**Gap between filled and empty levels and maximum atomic spin moment of point defects in crystals that contain oxygen**

For 10 point defects in crystals that contain oxygen, the gap between filled and empty levels and maximum atomic spin moment given below were obtained from DD-RSH-CAM calculations performed in VASP. Geometries were taken from a prior relaxation with r2SCAN.

| crystal | crystal structure | defect | gap between filled and empty levels (eV) | max. spin moment of an atom (μB) |
|---|---|---|---|---|
| BiFeO3 | R3c | Pd-doped, cell of 30 atoms | 0.000 | 4.337 |
| Al2O3 | R-3c | Mn-doped, cell of 40 atoms | 6.259 | 3.850 |
| HfO2 | P2_1/c | Mo-doped, cell of 24 atoms | 4.650 | 1.756 |
| ZnO | wurtzite | Pt-doped, cell of 36 atoms | 2.808 | 1.401 |
| V2O5 | Pmmn | Zr-doped, cell of 28 atoms | 4.258 | 0.784 |
| Ba2TaBiO6 | R-3 | W-doped, cell of 40 atoms | 2.158 | 0.770 |
| LiNbO3 | R3c | Ca-doped, cell of 40 atoms | 4.066 | 0.758 |
| LiTaO3 | R3c | Ba-doped, cell of 40 atoms | 4.021 | 0.685 |
| MgO | rock salt | As-doped, cell of 54 atoms | 2.186 | 0.398 |
| Mg2SiO4 | Cmc2_1 | Sb-doped, cell of 42 atoms | 3.222 | 0.331 |

With 6.259 eV, Mn-doped Al2O3 shows the largest gap between filled and empty levels of the crystals listed, whereas Pd-doped BiFeO3 shows the smallest gap between filled and empty levels, 0.000 eV. The gap between filled and empty levels shows no systematic dependence on the maximum atomic spin moment among these crystals.